## Crystals that contain titanium: volume per atom and effective electron mass

For 6 crystals that contain titanium, the volume per atom and effective electron mass were calculated with LDA in VASP and are given in the table. The mean atomic mass column follows directly from the formula, not from the calculations.

| crystal | volume per atom (Å³) | mean atomic mass (u) | electron mass (mₑ) |
|---|---|---|---|
| Mg2TiO4 (P4_122) | 10.4 | 22.92 | 3.8 |
| Ti3Si5C8 (P-4) | 11.1 | 23.76 | 0.7 |
| TiSi8SnC10 (Pm) | 10.9 | 25.57 | 0.4 |
| Ti3GeO8 (P312) | 23.0 | 28.69 | 1.4 |
| BaSrZrTiO6 (Pmmm) | 13.0 | 46.00 | 0.6 |
| Ti2Bi2O7 (Fd-3m) | 12.1 | 56.88 | 0.9 |

Ti3GeO8 has the largest volume per atom of the table, 23.0 Å³, and Mg2TiO4 the smallest, 10.4 Å³. Crystals with a higher mean atomic mass tend to have a larger volume per atom as well. Ti2Bi2O7 does not follow this tendency. Compared with Ti3GeO8, it has the higher mean atomic mass (56.88 u against 28.69 u), but the smaller volume per atom (12.1 Å³ against 23.0 Å³).